Calculated volumes per atom of crystals of space group P-6m2

Listed below are 11 crystals of space group P-6m2 together with their volumes per atom. These values were obtained from calculations with MACE-MPA-0+D3(BJ) performed in MACE. The mean atomic mass required no calculation of the crystal and was obtained from the formula alone.

| crystal | volume per atom (Å³) | mean atomic mass (u) |
|---|---|---|
| In4SeS3 | 28.0 | 79.30 |
| Y2GaInSe6 | 27.2 | 83.62 |
| Y2GaInS6 | 23.4 | 55.47 |
| WMoTe2S2 | 20.8 | 99.85 |
| Y2GaInO6 | 13.5 | 45.83 |
| Lu2GaInO6 | 12.8 | 63.05 |
| YSc2AlO6 | 12.4 | 30.18 |
| Sc2AlInO6 | 11.8 | 32.77 |
| MgIn2SiO6 | 11.6 | 37.80 |
| AlB3N4 | 10.6 | 14.43 |
| MoN2 | 9.3 | 41.32 |

The volume per atom ranged from 9.3 Å³ for MoN2 to 28.0 Å³ for In4SeS3. On the whole, the mean atomic mass increased with the volume per atom, so that crystals with a larger volume per atom mostly had a higher mean atomic mass. This did not hold for YSc2AlO6 and MoN2. The volume per atom of YSc2AlO6, 12.4 Å³, exceeded that of MoN2, 9.3 Å³, but the mean atomic mass of YSc2AlO6 was lower, at 30.18 u against 41.32 u.